The table below lists the maximum shift of a host atom and outward shift of the neighbours of 11 point defects in crystals that contain antimony, as calculated with MACE-MPA-0 in MACE.

```
crystal      crystal structure                                                                   defect  max. shift of a host atom (Å)  mean outward shift of neighbours (Å)
EuOs4Sb12                 Im-3                                             Os vacancy, cell of 33 atoms                          0.411                                  0.02
Al6Sb3As2P                  Pm                        As-on-Al antisite (site 4 of 6), cell of 48 atoms                          0.149                                  0.09
Sr2SbCl                   P3m1                               Sr vacancy (6-fold site), cell of 35 atoms                          0.855                                  0.48
AlGaIn2Sb4                 R3m              In-on-Sb antisite (next to 1 Ga and 3 In), cell of 32 atoms                          0.068                                 -0.02
AlSb                  wurtzite  Sb vacancy, −0.75% biaxial strain in the (0001) plane, cell of 35 atoms                          0.651                                 -0.62
In3SbP2                   P3m1                                       P-on-Sb antisite, cell of 24 atoms                          0.213                                 -0.19
BeAuSb                  Cmc2_1                                             Au vacancy, cell of 23 atoms                          0.387                                 -0.16
GaAlSb2                   P3m1                     Sb vacancy (next to 1 Al and 3 Ga), cell of 35 atoms                          0.663                                 -0.59
Al2In2Sb3As               Pmm2              As-on-Al antisite (next to 2 As and 2 Sb), cell of 32 atoms                          0.233                                  0.10
NbFeSb            half-Heusler                                             Sb vacancy, cell of 23 atoms                          0.102                                  0.03
V6AlSb                    Pm-3                                             Al vacancy, cell of 31 atoms                          0.072                                 -0.07
```

The maximum shift of a host atom is largest for the Sr vacancy in Sr2SbCl, which reaches 0.855 Å, and smallest for the In-on-Sb antisite in AlGaIn2Sb4, which has 0.068 Å. No clear tendency links the maximum shift of a host atom with the outward shift of the neighbours in this set of crystals.